For 11 crystals that contain tin, the table gives the volume per atom, density and formation energy as we calculate them with SCAN, using VASP.

```
crystal	volume per atom (Å³)	density (g/cm³)	formation energy (eV/atom)
Nb6AlSn (Pm-3)	17.8	8.18	-0.2373
Si2Ge5Sn (P3m1)	23.5	4.76	0.0779
Ca3SnO (Pm-3m)	22.4	3.78	-1.8109
GeSnO4 (Pmmm)	10.8	6.55	-1.8129
Si5Sn2C (Cmm2)	20.3	3.99	0.3785
PdSn4 (Ccce)	23.9	8.07	-0.2029
NbSi2Sn2PbC2 (Pm)	18.5	6.92	0.2545
HfSnSO (P3m1)	18.7	7.65	-1.5557
InAgSn2 (P-6m2)	25.7	7.44	0.0738
Sn4PbSe5 (I4/mmm)	27.5	6.51	-0.4155
Si2Ge3SnPbC (Pm)	22.7	5.61	0.3173
```

The formation energy does not follow the volume per atom in any clear way in this set. Among the crystals that contain oxygen, 3 in all, the mean volume per atom is 17.3 Å³. For the rest it is 22.5 Å³.